### Results for crystals of space group P3m1 that contain sulfur: effective hole mass and mean nearest-neighbour distance

We calculated the effective hole mass and mean nearest-neighbour distance of 19 crystals of space group P3m1 that contain sulfur with r2SCAN+D3(BJ) as implemented in GPAW 26.7.0, and the values are collected in the table.

| crystal | hole mass (mₑ) | mean nearest-neighbour distance (Å) |
|---|---|---|
| WSeS | 0.971 | 2.45 |
| W2Te2SeS | 0.803 | 2.56 |
| WMoSeS3 | 0.732 | 2.42 |
| SnSeS | 0.685 | 2.63 |
| Sn4TeSe4S3 | 0.648 | 2.66 |
| SiSnSe3S | 0.533 | 2.55 |
| Sn2SeS3 | 0.518 | 2.60 |
| MgZn2S3 | 0.490 | 2.33 |
| AlGaSeS | 0.487 | 2.39 |
| GeSnSe3S | 0.453 | 2.59 |
| Ga4SeS3 | 0.433 | 2.37 |
| Ga2SeS | 0.394 | 2.40 |
| Ga8Se5S3 | 0.379 | 2.41 |
| GaIn3S4 | 0.375 | 2.48 |
| Ga4Se3S | 0.362 | 2.42 |
| Ga3InSe3S | 0.337 | 2.47 |
| GaTlS2 | 0.269 | 2.47 |
| In4Se3S | 0.253 | 2.61 |
| CdHgSeS | 0.130 | 2.57 |

The data gave no indication that the mean nearest-neighbour distance and the effective hole mass were related.